## Calculated formation energy, elastic constant C11 and transverse speed of sound of crystals of four elements

The table lists the formation energy, elastic constant C11 and transverse speed of sound of 15 crystals of four elements, calculated with PBE in VASP.

```
crystal     structure  formation energy (eV/atom)  C11 (GPa)  transverse speed of sound (km/s)
Tl2SnAs2S6        P-3                      −0.307       67.1                               1.6
CdHgSeS          P3m1                      −0.375       67.5                               1.5
Ga2InBSb4        P3m1                       0.162       77.2                               2.2
NaBiSeS           R3m                      −0.740       78.3                               2.0
MgZn2Hg3S6       P3m1                      −0.533       78.9                               1.9
BaZnSbF        P4/nmm                      −1.812       79.9                               1.5
Al3SbAsP         P3m1                      −0.366      118.0                               3.3
Al3Ga2InP6       P31m                      −0.483      141.5                               3.6
MgZn2HgO4        P3m1                      −1.388      143.5                               2.1
CeCuSnH         P-3m1                      −0.458      154.8                               2.5
MnAlNiPd         P4mm                      −0.449      162.4                               2.2
ZnRhIrGe        F-43m                      −0.329      239.0                               1.9
Ca2ZrHfO6      P4/mmm                      −3.207      273.3                               4.1
La2AlRuO6      P4/mmm                      −2.640      275.8                               3.2
TaWMoN3            R3                      −0.531      609.8                               3.7
```

Crystals with a higher transverse speed of sound mostly have a higher elastic constant C11 as well. Counterexample: Al3SbAsP and ZnRhIrGe. Transverse speed of sound: 3.3 km/s and 1.9 km/s. Elastic constant C11: 118.0 GPa and 239.0 GPa. So Al3SbAsP has the higher transverse speed of sound and yet the lower elastic constant C11. Mean transverse speed of sound: 1.8 km/s for the 4 crystals that contain sulfur, 2.8 km/s for the rest.